# Reading a table of effective electron mass, bulk modulus and mean nearest-neighbour distance for crystals that contain oxygen

Here we look at 6 crystals that contain oxygen. For each one, the effective electron mass, bulk modulus and mean nearest-neighbour distance were computed with HSE06, using the unnamed code, and the results are collected in the table.

```
crystal                    electron mass (mₑ)  bulk modulus (GPa)  mean nearest-neighbour distance (Å)
BaTiO3 (R3m)                              1.3              108.48                               2.0370
SrTiO3 (R3m)                              0.7              147.02                               2.0514
BaSnO3 (cubic perovskite)                 0.2              159.78                               2.2314
BaSrTi2O6 (R3m)                           0.9              125.07                               2.0383
BaSiO3 (cubic perovskite)                 0.3              209.94                               2.0436
KTaO3 (cubic perovskite)                  0.4              212.17                               2.1582
```

As a rough rule, crystals with a larger mean nearest-neighbour distance tend to have a smaller effective electron mass. SrTiO3 and BaSiO3 run against this tendency. SrTiO3 has the larger mean nearest-neighbour distance of the two (2.0514 Å and 2.0436 Å), while its effective electron mass is larger (0.7 mₑ and 0.3 mₑ).